This table covers 7 crystals that contain tellurium. For each, it gives the Young's modulus, maximum zone-centre phonon frequency without LO shift and bulk modulus, calculated with PBEsol in the unnamed plane-wave code.

| crystal | Young's modulus (GPa) | max. phonon at Γ, no LO shift (cm⁻¹) | bulk modulus (GPa) |
|---|---|---|---|
| Ag2HgSnTe3S (Cc) | 36.9 | 282.1 | 46.6 |
| Zn5Cd2Te7 (R3m) | 52.5 | 196.2 | 46.7 |
| Hg4TeSe3 (P3m1) | 36.6 | 172.2 | 48.0 |
| LiTa2AgTe6 (C2/m) | 72.7 | 445.5 | 54.2 |
| Be5CdTe6 (P31m) | 83.2 | 489.2 | 56.2 |
| Cu2HgGeTeSeS2 (Cm) | 64.1 | 317.8 | 67.0 |
| Zn5TeSeS3 (R3m) | 78.7 | 327.4 | 67.5 |

Crystals with a higher Young's modulus tend to have a higher maximum zone-centre phonon frequency without LO shift. Zn5Cd2Te7 and Ag2HgSnTe3S go against this trend. The Young's modulus of Zn5Cd2Te7 is higher (52.5 GPa against 36.9 GPa). Yet its maximum zone-centre phonon frequency without LO shift is lower: 196.2 cm⁻¹ against 282.1 cm⁻¹. Be5CdTe6 has the highest maximum zone-centre phonon frequency without LO shift, 489.2 cm⁻¹. Hg4TeSe3 has the lowest maximum zone-centre phonon frequency without LO shift, 172.2 cm⁻¹. The 3 crystals that contain mercury have a mean maximum zone-centre phonon frequency without LO shift of 257.4 cm⁻¹. The others have a mean of 364.6 cm⁻¹.